# Results for point defects in crystals that contain cadmium: gap between filled and empty levels, maximum shift of a host atom and outward shift of the neighbours

We calculated the gap between filled and empty levels, maximum shift of a host atom and outward shift of the neighbours of 10 point defects in crystals that contain cadmium with PBEsol in the unnamed plane-wave code. The table reports the results.

| crystal | crystal structure | defect | gap between filled and empty levels (eV) | max. shift of a host atom (Å) | mean outward shift of neighbours (Å) |
|---|---|---|---|---|---|
| CdPtF6 | R-3 | Cd vacancy, cell of 31 atoms | 0.0 | 0.084 | 0.1 |
| Al4CdP4Se | R3m | Al vacancy (site 4 of 4), cell of 39 atoms | 0.0 | 0.276 | 0.2 |
| Mg2Zn3CdO6 | P3m1 | O vacancy (site 2 of 6), cell of 47 atoms | 0.8 | 0.201 | 0.0 |
| BeCd3Se2S2 | Cmm2 | Cd-on-Be antisite, cell of 32 atoms | 1.2 | 0.369 | 0.3 |
| Zn2CdSe3 | P6_3mc | Cd vacancy, cell of 47 atoms | 0.0 | 0.301 | -0.3 |
| Zn3CdHg3Te7 | R3m | Hg-on-Zn antisite (site 1 of 3), cell of 42 atoms | 0.0 | 0.183 | 0.1 |
| MgCd5Se6 | P3m1 | Se vacancy (site 3 of 6), cell of 47 atoms | 1.0 | 0.796 | -0.3 |
| MnCdTe2 | Cm | Te vacancy (next to 3 Cd and 1 Mn), cell of 31 atoms | 0.5 | 0.957 | -0.4 |
| Cd2SeS | P4/mmm | S-on-Se antisite, cell of 32 atoms | 0.0 | 0.062 | -0.1 |
| Zn2CdTe2S | Cm | Te vacancy (next to 2 Cd and 2 Zn), cell of 35 atoms | 1.1 | 0.777 | -0.1 |

Crystals with a larger maximum shift of a host atom tend to have a larger gap between filled and empty levels as well. One exception is the Te vacancy in MnCdTe2. Its maximum shift of a host atom of 0.957 Å exceeds the 0.369 Å of the Cd-on-Be antisite in BeCd3Se2S2, but its gap between filled and empty levels (0.5 eV) is smaller than that of the Cd-on-Be antisite in BeCd3Se2S2 (1.2 eV).